## Bulk modulus, band gap, shear modulus and volume per atom for a set of crystals that contain scandium

All bulk modulus, band gap, shear modulus and volume per atom values in the following table come from RPBE calculations in VASP 6.6.1. The table covers 6 crystals that contain scandium.

\begin{tabular}{lrrrrr}
\hline
crystal & structure & bulk modulus (GPa) & band gap (eV) & shear modulus (GPa) & volume per atom (Å³) \\
\hline
Sc3AlN4 & Pm-3m & 191.9 & 0.50 & 149.76 & 11.15 \\
ScAl3N4 & Pm-3m & 218.3 & 2.17 & 174.66 & 9.55 \\
Sc2TeO2 & I4/mmm & 82.9 & 0.16 & 37.41 & 17.03 \\
ScSb & rock salt & 61.3 & 0.00 & 33.63 & 26.32 \\
ScAlN2 & P4/mmm & 202.0 & 0.81 & 158.09 & 10.40 \\
ScBi & rock salt & 53.5 & 0.00 & 28.28 & 28.39 \\
\hline
\end{tabular}

The volume per atom ranges from 9.55 Å³ for ScAl3N4 up to 28.39 Å³ for ScBi. The ranking by shear modulus is the exact reverse of the ranking by volume per atom for every crystal in the table. If I take only the 3 crystals that contain aluminium, the mean volume per atom is 10.37 Å³. Without them it is 23.91 Å³.